# Computed bulk modulus, elastic constant C11, Fermi velocity and shear modulus of selected crystals of two elements

The table below lists the bulk modulus, elastic constant C11, Fermi velocity and shear modulus of 6 crystals of two elements. All values were calculated with PW91 in GPAW 26.7.0.

```
crystal   structure  bulk modulus (GPa)  C11 (GPa)  mean Fermi velocity (×10⁵ m/s)  shear modulus (GPa)
NiMo3    Cu3Au type               239.8     286.78                             5.0                 78.7
NiSi2      fluorite               142.5     178.19                             6.9                 46.4
YSe       rock salt                79.8     195.80                             8.1                 32.7
LiAl3    Cu3Au type                62.3     120.81                            11.6                 39.5
Li3Pb         Fm-3m                26.2      34.25                             8.2                 16.7
Li3In         Fm-3m                25.4      32.88                             8.4                 14.6
```

The Fermi velocity is highest for LiAl3 (11.6 ×10⁵ m/s) and lowest for NiMo3 (5.0 ×10⁵ m/s). Crystals with a higher bulk modulus mostly have a lower Fermi velocity, though this is a tendency and not a strict rule.

LiAl3 and Li3Pb go against this trend. LiAl3 has the higher bulk modulus of the two (62.3 GPa against 26.2 GPa), yet its Fermi velocity (11.6 ×10⁵ m/s) is higher than that of Li3Pb (8.2 ×10⁵ m/s). If we separate out the 3 crystals that contain lithium, their mean Fermi velocity comes to 9.4 ×10⁵ m/s, against 6.7 ×10⁵ m/s for the rest.